## Overview of band gaps in crystals that contain gallium

The table lists the band gaps of 11 crystals that contain gallium, calculated with r2SCAN+rVV10 in VASP 6.6.1. Geometries come from a prior relaxation with HSE06. The column for mean atomic mass is derived from the formula of each crystal and involves no calculation.

```
crystal	structure	mean atomic mass (u)	band gap (eV)
AlGaO3	R3c	28.9	4.760
Sc3Al4GaN8	Cm	26.5	3.634
Ga2S3	Cc	47.1	2.272
Ga3PN2	Cmc2_1	44.7	2.236
Ga3AsN2	Cmc2_1	52.0	1.713
AgGaS2	I-42d	60.4	1.485
LaGaAu2O4	C2/m	83.3	1.325
AlGa2Cu3S6	C2/m	45.8	1.074
Ga3SbN2	Cmc2_1	59.8	0.972
GaCuS2	R-3m	49.3	0.859
GaAgTe2	I-42d	108.2	0.703
```

In general, a higher mean atomic mass goes with a smaller band gap in this table. The tendency does not hold for Ga3AsN2 and AlGa2Cu3S6. Although Ga3AsN2 has a higher mean atomic mass (52.0 u against 45.8 u), its band gap is larger (1.713 eV against 1.074 eV). AgGaS2 and GaCuS2 also run against the tendency. The mean atomic mass of AgGaS2 is higher, at 60.4 u compared with 49.3 u, but its band gap, 1.485 eV, is larger than that of GaCuS2 (0.859 eV). Replacing one element by the next heavier one in its group lowers the band gap at every step: Ga3PN2 2.236 eV, Ga3AsN2 1.713 eV, Ga3SbN2 0.972 eV.